Below are mean nearest-neighbour distance and lattice parameter b for 6 crystals of space group F222 that contain germanium. Every value comes from MACE-MPA-0 calculations done in MACE 0.3.16.

| crystal | mean nearest-neighbour distance (Å) | b (Å) |
|---|---|---|
| TiVSi2Ge2 | 2.560 | 8.304 |
| TiTaSi2Ge2 | 2.607 | 8.444 |
| TiNbSi2Ge2 | 2.610 | 8.464 |
| NbNiSi2Ge2 | 2.636 | 8.248 |
| Si3GeSn2 | 2.665 | 7.212 |
| ZrSiGe | 2.708 | 8.699 |

Looking down the mean nearest-neighbour distance column, the values run from 2.560 Å for TiVSi2Ge2 to 2.708 Å for ZrSiGe. Knowing the mean nearest-neighbour distance of a crystal here says little about its lattice parameter b. Replacing one element by the next one down its group does not shift the mean nearest-neighbour distance consistently: TiVSi2Ge2 2.560 Å, TiNbSi2Ge2 2.610 Å, TiTaSi2Ge2 2.607 Å.